PBEsol calculations in VASP 6.6.1 gave the shear modulus, formation energy and minimum optical phonon frequency listed here for 12 crystals of space group P2.

| crystal | shear modulus (GPa) | formation energy (eV/atom) | min. optical phonon at Γ (cm⁻¹) |
|---|---|---|---|
| TiSiO4 | 19 | -2.9541 | 30 |
| ZnCdW2O8 | 42 | -1.9445 | 72 |
| MgZnW2O8 | 62 | -2.2581 | 95 |
| LuScTa2O8 | 65 | -3.3356 | 98 |
| GaCuW2O8 | 68 | -1.9054 | 99 |
| MgZnMo2O8 | 43 | -2.1380 | 99 |
| HfTi2SnO8 | 49 | -2.8966 | 106 |
| LuYTa2O8 | 74 | -3.3856 | 107 |
| TaNbGa2O8 | 84 | -2.4855 | 126 |
| Sc2TaNbO8 | 70 | -3.2418 | 126 |
| MgZnTe2O8 | 70 | -1.4657 | 136 |
| SiSn3O8 | 95 | -1.9562 | 141 |

On the whole, the shear modulus is higher where the minimum optical phonon frequency is higher. Not all crystals follow this. MgZnMo2O8 has a higher minimum optical phonon frequency than MgZnW2O8 (99 cm⁻¹ against 95 cm⁻¹) but a lower shear modulus (43 GPa against 62 GPa). A further exception: with 106 cm⁻¹ against 98 cm⁻¹, HfTi2SnO8 has a higher minimum optical phonon frequency than LuScTa2O8, yet a lower shear modulus (49 GPa against 65 GPa). SiSn3O8 has the highest shear modulus in the table, 95 GPa, and TiSiO4 the lowest shear modulus, 19 GPa.